Listed below are 7 crystals that contain nitrogen together with their net spin moment per atom and Fermi velocity, as calculated with SCAN in VASP 6.6.1. The mean atomic mass is included for reference. It comes from the formula, not from the calculations.

| crystal | structure | net moment per atom (μB) | mean Fermi velocity (×10⁵ m/s) | mean atomic mass (u) |
|---|---|---|---|---|
| TmN | rock salt | 1.00 | 1.1 | 91 |
| CrN | rock salt | 1.47 | 2.9 | 33 |
| NbCrCN | R3m | 0.50 | 5.8 | 43 |
| EuSiN2 | P3m1 | 1.75 | 1.3 | 52 |
| EuSnN2 | P3m1 | 1.66 | 0.9 | 75 |
| EuGeN2 | P3m1 | 1.69 | 0.9 | 63 |
| AlFeAsN | P3m1 | 1.12 | 3.3 | 43 |

For the 3 crystals that contain europium, the Fermi velocity averages 1.0 ×10⁵ m/s. The other crystals in the table average 3.3 ×10⁵ m/s. The Fermi velocity and the mean atomic mass broadly run against each other: where the Fermi velocity is higher, the mean atomic mass is usually lower. One exception is TmN: its Fermi velocity of 1.1 ×10⁵ m/s is higher than that of EuGeN2 (0.9 ×10⁵ m/s), but its mean atomic mass, 91 u, is higher than the 63 u of EuGeN2.